### Maximum gap near the Fermi level and maximum shift of a host atom for a set of point defects in crystals that contain silicon

The table below lists maximum gap near the Fermi level and maximum shift of a host atom for 12 point defects in crystals that contain silicon. All values were calculated at the PBEsol level with the unnamed plane-wave code.

\begin{tabular}{lrrrr}
\hline
crystal & crystal structure & defect & max. gap near the Fermi level (eV) & max. shift of a host atom (Å) \\
\hline
Si3Ge11 & Cm & Si interstitial, cell of 43 atoms & 0.3 & 0.2 \\
Si4Ge & C2 & Si interstitial, cell of 31 atoms & 0.4 & 0.2 \\
Si3SnC4 & P3m1 & Si vacancy (site 2 of 3), −1.5\% biaxial strain in the (0001) plane, cell of 31 atoms & 0.5 & 0.3 \\
HfSiC2 & R3m & F interstitial, cell of 29 atoms & 1.3 & 0.1 \\
ScInSi2O7 & C2 & In interstitial, cell of 34 atoms & 1.5 & 0.7 \\
SiGeSn2O8 & P2 & Sn-on-Ge antisite, cell of 48 atoms & 2.1 & 0.2 \\
LaTaSi2O8 & I-4m2 & Si vacancy (site 2 of 2), cell of 47 atoms & 2.2 & 0.5 \\
TiSiN2O & Cc & Si-on-Ti antisite, cell of 40 atoms & 2.5 & 0.2 \\
Si2GeSnO8 & Imm2 & H interstitial, cell of 37 atoms & 2.5 & 0.3 \\
Ge2SiN4 & Cc & Si-on-Ge antisite (site 2 of 2), cell of 28 atoms & 2.6 & 0.1 \\
YScSi2O7 & C2 & O vacancy (site 2 of 4), cell of 32 atoms & 2.9 & 0.2 \\
SiGeO4 & Cmmm & Li interstitial, −1.5\% biaxial strain in the (001) plane, cell of 25 atoms & 3.3 & 0.2 \\
\hline
\end{tabular}

In this table the maximum gap near the Fermi level is largest for the Li interstitial in SiGeO4 and smallest for the Si interstitial in Si3Ge11, with values of 3.3 eV and 0.3 eV. Within this set, the maximum shift of a host atom does not follow the maximum gap near the Fermi level in any evident way.